# Screening results: gap between filled and empty levels and maximum atomic spin moment for point defects in crystals that contain boron

Using CP2K 2026.2 with LDA, we computed the gap between filled and empty levels and maximum atomic spin moment for a set of 13 point defects in crystals that contain boron, listed in the table that follows. Structural relaxation was done in a separate step with PBEsol, ahead of these calculations.

| crystal | crystal structure | defect | gap between filled and empty levels (eV) | max. spin moment of an atom (μB) |
|---|---|---|---|---|
| Al3B5N8 | Cm | S-doped, cell of 32 atoms | 0.00 | 0.44 |
| B2SbAs | R3m | As vacancy, cell of 27 atoms | 0.00 | 0.33 |
| ScBO3 | R-3c | 12.5% Sn | 0.00 | 0.58 |
| MgTiB2O6 | R-3 | B vacancy, cell of 39 atoms | 0.00 | 0.63 |
| Al3GaB2N6 | Cm | Sn-doped, cell of 36 atoms | 0.00 | 0.39 |
| AlB3N4 | Amm2 | N vacancy (next to 4 B), cell of 47 atoms | 0.03 | 0.43 |
| AlBN2 | C222 | C-doped, +3% biaxial strain in the (110) plane, cell of 32 atoms | 0.05 | 0.35 |
| AlGa2BN4 | Pm | B vacancy, cell of 31 atoms | 0.09 | 0.69 |
| B3PN2 | Cm | O-doped, cell of 36 atoms | 0.27 | 0.70 |
| K3Na3B2S6 | P-1 | Sb-doped, cell of 28 atoms | 0.29 | 0.82 |
| B3SbAsP | P3m1 | As vacancy, cell of 23 atoms | 0.44 | 0.77 |
| FeBO3 | R-3c | B-on-Fe antisite, cell of 40 atoms | 0.79 | 4.02 |
| BN | – | Si-doped, sheet, cell of 32 atoms | 1.35 | 0.76 |

Among these crystals, the B-on-Fe antisite in FeBO3 has the largest maximum atomic spin moment, at 4.02 μB, while the As vacancy in B2SbAs has the smallest maximum atomic spin moment, at 0.33 μB. Crystals with a larger gap between filled and empty levels mostly have a larger maximum atomic spin moment as well, though the trend is not strict. An exception to this trend shows up with C-doped AlBN2 and ScBO3 with 12.5% Sn. Although C-doped AlBN2 has the larger gap between filled and empty levels of the two (0.05 eV against 0.00 eV), its maximum atomic spin moment is smaller, at 0.35 μB against 0.58 μB. Splitting the table helps here: crystals that contain oxygen (3 of them) average 1.74 μB in maximum atomic spin moment, the remaining ones 0.57 μB.